Crystals of the WC type compared by density and lattice parameter a

The table lists the density and lattice parameter a of 10 crystals of the WC type, calculated with PET-MAD-S 1.6 in UPET. The mean atomic mass is not a result of the calculations. It follows directly from the chemical formula.

| crystal | density (g/cm³) | mean atomic mass (u) | a (Å) |
|---|---|---|---|
| LiAg | 5.9 | 57 | 2.8789 |
| VN | 6.3 | 32 | 2.7341 |
| TiCu | 6.6 | 56 | 2.7173 |
| TiNi | 6.6 | 53 | 2.7186 |
| AlRu | 7.6 | 64 | 2.8702 |
| NbN | 8.1 | 53 | 2.9624 |
| GaAg | 8.6 | 89 | 2.9543 |
| MoC | 8.6 | 54 | 2.9265 |
| CdPb | 9.7 | 160 | 3.4469 |
| TaN | 15.1 | 97 | 2.9392 |

There is a tendency for the lattice parameter a to be larger in crystals whose density is higher. The trend is broken by TiCu and LiAg. With 6.6 g/cm³, TiCu has a higher density than LiAg with 5.9 g/cm³, but the lattice parameter a of TiCu (2.7173 Å) is smaller than that of LiAg (2.8789 Å). The lattice parameter a does not change monotonically along VN 2.7341 Å, NbN 2.9624 Å, TaN 2.9392 Å, although only one element is replaced by the members of its group.